The table below lists the maximum zone-centre phonon frequency without LO shift, Poisson's ratio, heat capacity at 300 K and c-axis thermal expansion coefficient at 300 K of 10 crystals that contain germanium. All values were calculated with PET-OMAD-S in UPET.

| crystal | structure | max. phonon at Γ, no LO shift (cm⁻¹) | Poisson's ratio | isobaric heat capacity at 300 K (J/(K·mol of atoms)) | c-axis thermal expansion coefficient at 300 K (×10⁻⁶/K) |
|---|---|---|---|---|---|
| SrGe2 | CdI2 type | 222 | 0.266 | 24 | -41.75 |
| HfGeSe | P4/nmm | 212 | 0.250 | 24 | 9.05 |
| ZrHfGe2 | P4/mmm | 252 | 0.296 | 24 | 9.11 |
| MoSiGe | I4mm | 346 | 0.196 | 23 | 9.36 |
| SiGe3 | P-4m2 | 385 | 0.247 | 22 | 9.79 |
| BaScGeH | P-6m2 | 766 | 0.247 | 21 | 44.31 |
| CdGeN2 | R3m | 833 | 0.327 | 19 | -2.46 |
| ZnGeN2 | R3m | 762 | 0.289 | 18 | 9.27 |
| MgGeN2 | R3m | 811 | 0.295 | 18 | 3.88 |
| GeSiC2 | P-4m2 | 778 | 0.183 | 15 | 3.59 |

Splitting the table by whether the crystals contain nitrogen gives 3 crystals with a mean heat capacity at 300 K of 18 J/(K·mol of atoms), and a mean of 22 J/(K·mol of atoms) for the rest. In most cases, a higher heat capacity at 300 K goes together with a lower maximum zone-centre phonon frequency without LO shift. Compare CdGeN2 and GeSiC2: the heat capacity at 300 K is higher for CdGeN2 (19 J/(K·mol of atoms) as opposed to 15 J/(K·mol of atoms)), yet the maximum zone-centre phonon frequency without LO shift of CdGeN2 is higher, at 833 cm⁻¹ against 778 cm⁻¹.